**Calculated maximum gap near the Fermi level, outward shift of the neighbours and maximum shift of a host atom of zinc vacancies**

Listed here are maximum gap near the Fermi level, outward shift of the neighbours and maximum shift of a host atom for 11 zinc vacancies. The values were obtained from calculations with PBEsol in Quantum ESPRESSO 7.5.

```
crystal,crystal structure,defect,max. gap near the Fermi level (eV),mean outward shift of neighbours (Å),max. shift of a host atom (Å)
ZnCd3Te4,Amm2,"Zn vacancy, cell of 31 atoms",0.82,-0.15,0.22
Zn2SeS,Cm,"Zn vacancy (site 1 of 6), cell of 35 atoms",1.59,-0.15,0.18
ZnCdSn2O6,R3,"Zn vacancy, cell of 39 atoms",1.45,0.11,0.15
Mg2ZnO3,P-3m1,"Zn vacancy, +3% biaxial strain in the (0001) plane, cell of 23 atoms",3.09,0.11,0.11
NaZnAs,P4/nmm,"Zn vacancy, +2.25% biaxial strain in the (001) plane, cell of 23 atoms",0.38,0.00,0.11
ZnBe3O4,I-42m,"Zn vacancy, +0.5% biaxial strain in the (001) plane, cell of 39 atoms",4.22,0.03,0.06
Zn6Te5Se,P31m,"Zn vacancy (site 3 of 3), cell of 35 atoms",1.08,-0.19,0.22
ZnS,R3m,"Zn vacancy (site 5 of 5), cell of 39 atoms",2.09,-0.07,0.17
Mg3ZnO4,R-3m,"Zn vacancy, cell of 31 atoms",3.61,0.08,0.10
Zn2HgTe2Se,I-4m2,"Zn vacancy, cell of 29 atoms",0.32,-0.16,0.34
ZnSiAs2,I2_12_12_1,"Zn vacancy, −1% biaxial strain in the (100) plane, cell of 31 atoms",0.95,-0.26,0.27
```

At the top of the range in maximum gap near the Fermi level stands the Zn vacancy in ZnBe3O4 with 4.22 eV. At the bottom stands the Zn vacancy in Zn2HgTe2Se with 0.32 eV. Crystals with a larger maximum shift of a host atom mostly have a smaller maximum gap near the Fermi level.

An exception is seen for the Zn vacancy in Zn2SeS and the Zn vacancy in NaZnAs: the Zn vacancy in Zn2SeS has the larger maximum shift of a host atom of the two (0.18 Å against 0.11 Å), yet its maximum gap near the Fermi level is larger (1.59 eV against 0.38 eV). A mean maximum gap near the Fermi level of 3.09 eV is found for the 4 crystals that contain oxygen. For the others, the mean is 1.03 eV.